### Point defects in crystals that contain tin, calculated distance to the site's neighbours and change in volume per atom

Set: 8 point defects in crystals that contain tin. Quantities: distance to the site's neighbours and change in volume per atom. Source: PET-OMat-S calculations in UPET.

```
crystal,crystal structure,defect,mean distance to neighbours (Å),change in volume (%)
AgSnSe2,R-3m,"S-doped, cell of 28 atoms",2.798,-0.76
MnCu2SnS4,I-42m,25% Br,2.768,10.09
Si2GeSnC2,P3m1,25% Bi,2.594,4.43
Si4Ge7Sn,Cm,12.5% P,2.450,0.08
Si3SnC4,P3m1,"In-doped, cell of 32 atoms",2.149,-0.05
Hf2SiSnO8,I-4m2,"In-doped, cell of 48 atoms",2.021,2.65
Ge3SnO8,Cmmm,"N-doped, cell of 24 atoms",1.987,0.79
Si4SnC5,R3m,"N-doped, cell of 40 atoms",1.968,-0.40
```

In this set, the distance to the site's neighbours does not follow the change in volume per atom. Of all entries, MnCu2SnS4 with 25% Br shows the largest change in volume per atom, 10.09 %. At the other end is S-doped AgSnSe2, with −0.76 %.